# Calculated lattice parameter a and formation energy of crystals of space group P3m1 that contain selenium

For 8 crystals of space group P3m1 that contain selenium, the table gives the lattice parameter a and formation energy, all calculated in VASP at the PBE+D3(BJ) level.

| crystal | a (Å) | formation energy (eV/atom) |
|---|---|---|
| Ta2SeO3 | 3.07 | -1.826 |
| TaMo2SnSe3S5 | 3.32 | -0.663 |
| Mo2Te2SeS | 3.35 | -0.507 |
| Ta2Te3Se | 3.59 | -0.432 |
| ZrHf4TeSe9 | 3.73 | -1.285 |
| Ga4In4Se7S | 3.87 | -0.510 |
| NaGaTeSe | 3.93 | -0.194 |
| Bi2AsSe3 | 4.08 | -0.256 |

Bi2AsSe3 comes out on top for lattice parameter a with 4.08 Å, while Ta2SeO3 sits at the bottom with 3.07 Å. On the whole, a larger lattice parameter a goes along with a higher formation energy in this table. ZrHf4TeSe9 doesn't follow this tendency: its lattice parameter a is larger than that of Mo2Te2SeS (3.73 Å against 3.35 Å), yet its formation energy is lower (-1.285 eV/atom against -0.507 eV/atom). Ga4In4Se7S and Ta2Te3Se also go against the trend. Ga4In4Se7S has the larger lattice parameter a (3.87 Å against 3.59 Å), yet its formation energy is lower (-0.510 eV/atom against -0.432 eV/atom). On average, the lattice parameter a is 3.33 Å for the 3 crystals that contain tantalum and 3.79 Å for the rest.